### Lattice parameter a, density of states at the Fermi level and density of states near the Fermi level in a set of crystals with the bcc structure

The table lists 6 crystals with the bcc structure with their lattice parameter a, density of states at the Fermi level and density of states near the Fermi level, calculated with PBE in VASP 6.6.1.

| crystal | a (Å) | DOS at the Fermi level (states/eV per atom) | DOS within 0.2 eV of the Fermi level (states/eV per atom) |
|---|---|---|---|
| Al | 3.2350 | 0.42 | 0.4 |
| Mo | 3.1646 | 0.62 | 0.6 |
| Sb | 3.7845 | 0.63 | 0.6 |
| Bi | 3.9806 | 0.69 | 0.7 |
| Mn | 2.7766 | 2.24 | 2.1 |
| Ti | 3.2501 | 2.18 | 2.3 |

In this table, the density of states at the Fermi level and the lattice parameter a show no clear relation. The lattice parameter a ranges from 2.7766 Å for Mn to 3.9806 Å for Bi.